**Table of density and mean nearest-neighbour distance for crystals of space group Imm2**

We calculated the density and mean nearest-neighbour distance of 18 crystals of space group Imm2 with Stillinger-Weber in LAMMPS. The results are collected in the table. The mean atomic mass is not a calculated result but follows directly from the formula.

<table>
<tr><th>crystal</th><th>density (g/cm³)</th><th>mean nearest-neighbour distance (Å)</th><th>mean atomic mass (u)</th></tr>
<tr><td>Hg3Te2Se</td><td>8.2</td><td>2.69</td><td>155.99</td></tr>
<tr><td>Zn2HgTe3</td><td>6.6</td><td>2.67</td><td>119.02</td></tr>
<tr><td>ZnHg2Te2Se</td><td>7.4</td><td>2.65</td><td>133.46</td></tr>
<tr><td>ZnCd2Te2S</td><td>5.6</td><td>2.61</td><td>96.24</td></tr>
<tr><td>Cd2HgSe2S</td><td>6.3</td><td>2.58</td><td>102.57</td></tr>
<tr><td>Hg3Se2S</td><td>8.1</td><td>2.57</td><td>131.96</td></tr>
<tr><td>Cd3Se2S</td><td>5.5</td><td>2.56</td><td>87.87</td></tr>
<tr><td>Zn4CdTeSe4</td><td>5.5</td><td>2.50</td><td>81.74</td></tr>
<tr><td>Zn3CdHgSe5</td><td>6.1</td><td>2.50</td><td>90.40</td></tr>
<tr><td>ZnCd4Se2S3</td><td>5.1</td><td>2.48</td><td>76.91</td></tr>
<tr><td>Zn2CdSe3</td><td>5.5</td><td>2.48</td><td>80.01</td></tr>
<tr><td>Zn5Te2SeS2</td><td>5.0</td><td>2.47</td><td>72.52</td></tr>
<tr><td>ZnCd3SeS3</td><td>4.9</td><td>2.46</td><td>72.22</td></tr>
<tr><td>ZnCd2SeS2</td><td>5.0</td><td>2.44</td><td>72.22</td></tr>
<tr><td>Zn4CdSe4S</td><td>5.2</td><td>2.43</td><td>72.19</td></tr>
<tr><td>Zn2CdSe2S</td><td>5.1</td><td>2.42</td><td>72.20</td></tr>
<tr><td>ZnCd2S3</td><td>4.6</td><td>2.41</td><td>64.40</td></tr>
<tr><td>Zn2CdS3</td><td>4.4</td><td>2.37</td><td>56.56</td></tr>
</table>

The mean nearest-neighbour distance ranges from 2.37 Å for Zn2CdS3 to 2.69 Å for Hg3Te2Se. In general, the mean nearest-neighbour distance is larger where the mean atomic mass is higher. Hg3Se2S does not follow this tendency: its mean atomic mass is higher than that of ZnCd2Te2S (131.96 u compared with 96.24 u), yet its mean nearest-neighbour distance is smaller (2.57 Å compared with 2.61 Å).